## Bromine vacancies in crystals that contain bromine: calculated maximum shift of a host atom and outward shift of the neighbours

This table gives the maximum shift of a host atom and outward shift of the neighbours for 7 bromine vacancies in crystals that contain bromine. The values come from calculations with rev-vdW-DF2, done in VASP.

```
crystal	crystal structure	defect	max. shift of a host atom (Å)	mean outward shift of neighbours (Å)
Ru2Br3Cl3	Amm2	Br vacancy (site 2 of 2), cell of 31 atoms	0.2	0.12
BiBrO	P4/nmm	Br vacancy, cell of 23 atoms	0.0	-0.01
PbBr2	P6_3mc	Br vacancy (site 1 of 2), cell of 23 atoms	0.4	-0.23
BeBr2	Ibam	Br vacancy, cell of 29 atoms	0.3	-0.01
SnBr2	Pnma	Br vacancy (1-fold site), cell of 23 atoms	0.7	0.71
GeIBr	P3m1	Br vacancy, cell of 26 atoms	0.2	-0.17
CrBrO	Pmmn	Br vacancy, cell of 23 atoms	0.1	0.01
```

The maximum shift of a host atom does not follow the outward shift of the neighbours in any clear way in this table. Of all crystals in the table, the Br vacancy in SnBr2 has the largest maximum shift of a host atom, at 0.7 Å. The smallest maximum shift of a host atom belongs to the Br vacancy in BiBrO, at 0.0 Å.